# Calculated linear thermal expansion coefficient at 300 K, longitudinal speed of sound and mean nearest-neighbour distance for crystals of space group Pm-3m

The values in the table are computed ones: the linear thermal expansion coefficient at 300 K, longitudinal speed of sound and mean nearest-neighbour distance of 11 crystals of space group Pm-3m, from PET-OMAD-S runs in UPET.

```
crystal,linear thermal expansion at 300 K (×10⁻⁶/K),longitudinal speed of sound (km/s),mean nearest-neighbour distance (Å)
TaO,5.41,5.91,2.09
ScZr3N4,6.40,8.14,2.26
Sc3SnB,8.44,6.24,2.49
La4P3S,12.45,4.58,2.98
Ca3CdO4,12.72,6.71,2.37
Y4AsP3,13.38,5.46,2.82
Ca4TeS3,16.02,5.56,2.91
Mg8GePb3,16.42,3.81,2.85
Mg8SiGe3,17.88,5.90,2.74
BaSr3Te4,19.05,3.45,3.35
Li8Te3S,25.98,4.11,2.62
```

Most crystals with a higher longitudinal speed of sound show a smaller mean nearest-neighbour distance, but this holds as a tendency rather than a rule. An example that breaks the trend is Ca4TeS3, which has a higher longitudinal speed of sound than Li8Te3S (5.56 km/s and 4.11 km/s) but a mean nearest-neighbour distance that is larger (2.91 Å and 2.62 Å). We see the same kind of deviation for La4P3S relative to Mg8GePb3. Its longitudinal speed of sound is higher (4.58 km/s, compared with 3.81 km/s for Mg8GePb3), and still its mean nearest-neighbour distance is larger, at 2.98 Å as opposed to 2.85 Å. BaSr3Te4 has the largest mean nearest-neighbour distance in the table, at 3.35 Å, and TaO has the smallest mean nearest-neighbour distance, at 2.09 Å.